### Band gaps of crystals of space group P-43m

Here are the calculated band gaps of 8 crystals of space group P-43m. Method: HSE06, run in VASP. Geometries were taken from an earlier relaxation with r2SCAN. Unlike the other columns, the mean atomic mass follows directly from the formula.

| crystal | band gap (eV) | mean atomic mass (u) |
|---|---|---|
| ZnBe3Se4 | 3.6 | 51 |
| Zn4Se3S | 2.6 | 66 |
| Be3CdSe4 | 3.6 | 57 |
| Cd4Se3S | 1.6 | 90 |
| AlB3Sb4 | 0.5 | 68 |
| Hg4Se3S | 0.0 | 134 |
| Hf3TiO8 | 5.2 | 59 |
| Ga3InSb4 | 0.5 | 101 |

Hf3TiO8 has the largest band gap, at 5.2 eV. Hg4Se3S has the smallest band gap, at 0.0 eV. A higher mean atomic mass tends to go with a smaller band gap. Compare Hf3TiO8 and ZnBe3Se4. Hf3TiO8 has a higher mean atomic mass (59 u, against 51 u for ZnBe3Se4), but a larger band gap (5.2 eV, against 3.6 eV). Down the group, the band gap falls at each step: Zn4Se3S 2.6 eV, Cd4Se3S 1.6 eV, Hg4Se3S 0.0 eV.